## Worked example with crystals that contain nitrogen: elastic constant C33, volume per atom and product of resistivity and mean free path

Below you will find 6 crystals that contain nitrogen. Their elastic constant C33, volume per atom and product of resistivity and mean free path were calculated with PBEsol, and the unnamed code was the program used.

```
crystal          C33 (GPa)  volume per atom (Å³)  resistivity × mean free path (×10⁻¹⁶ Ω m²)
ZrN (rock salt)      597.0                  11.8                                       6.580
TaMoN (P3m1)         448.1                  12.7                                       6.826
VW2N3 (P-6m2)        815.0                   9.5                                       7.395
Hf2VCN2 (P3m1)       467.9                  10.7                                      11.574
TaAlN2 (P3m1)        419.8                  11.8                                      13.326
HfNbN (P3m1)         429.0                  14.2                                      30.715
```

Next, compare elastic constant C33 and product of resistivity and mean free path. In this table, a higher elastic constant C33 usually goes along with a smaller product of resistivity and mean free path. Exceptions do occur, such as VW2N3 compared with ZrN. With 815.0 GPa against 597.0 GPa, VW2N3 has the higher elastic constant C33, but its product of resistivity and mean free path (7.395 ×10⁻¹⁶ Ω m²) is larger than that of ZrN (6.580 ×10⁻¹⁶ Ω m²). A quick scan shows that the product of resistivity and mean free path ranges from 6.580 ×10⁻¹⁶ Ω m² for ZrN up to 30.715 ×10⁻¹⁶ Ω m² for HfNbN.